**Crystals of four elements: effective electron mass and band gap**

To get a feel for how such data can be read, we start from a table of 8 crystals of four elements. Their effective electron mass and band gap were calculated with PBEsol in GPAW. For these calculations we started from crystal structures that had been relaxed with rev-vdW-DF2. We should keep in mind that the mean atomic mass is fixed by the formula and is therefore not a calculated result.

```
crystal	structure	electron mass (mₑ)	mean atomic mass (u)	band gap (eV)
Ge2BiSbTe5	P3m1	0.12	124	0.40
GeBi3SbTe7	P3m1	0.11	143	0.34
Sc3GeSbSe7	P3m1	0.91	74	0.41
GeBi3SbS7	P3m1	0.23	87	0.49
Pb4TeSe2S	Pm	0.37	143	0.34
Ge7SnSe6S2	Pm	0.23	73	0.56
Ga4TeSe2S	Cm	0.18	75	0.37
GeBiSbTe4	R3m	0.11	131	0.33
```

The mean atomic mass and the band gap generally move in opposite directions here: where the mean atomic mass is higher, the band gap is usually smaller. An exception can be found in GeBi3SbTe7 and GeBiSbTe4. With 143 u, GeBi3SbTe7 has a higher mean atomic mass than GeBiSbTe4 with 131 u, yet its band gap (0.34 eV) is larger than the band gap of GeBiSbTe4 (0.33 eV). It can also help to split the table into groups. The 5 crystals that contain tellurium have a mean band gap of 0.36 eV, while the rest have a mean of 0.49 eV.